We now look at 7 crystals of space group Cm that contain arsenic. Their lattice parameter b and lattice parameter a, as given below, come from PBE+D3 calculations carried out in SIESTA.

| crystal | b (Å) | a (Å) |
|---|---|---|
| Ga4SbAsP2 | 4.064 | 13.476 |
| Al5SbAs4 | 4.116 | 13.640 |
| Al2GaInSbAs5 | 4.153 | 14.414 |
| In5SbAs4 | 4.429 | 14.669 |
| AlGa5As6 | 4.055 | 15.069 |
| Al2GaSb2As5 | 4.054 | 15.212 |
| AlGaInAs3 | 4.142 | 15.444 |

In this table, the lattice parameter a and the lattice parameter b show no clear relation to each other.

Calculations of this kind do not tell us whether all of these crystals can actually be made. Some of them exist only on paper.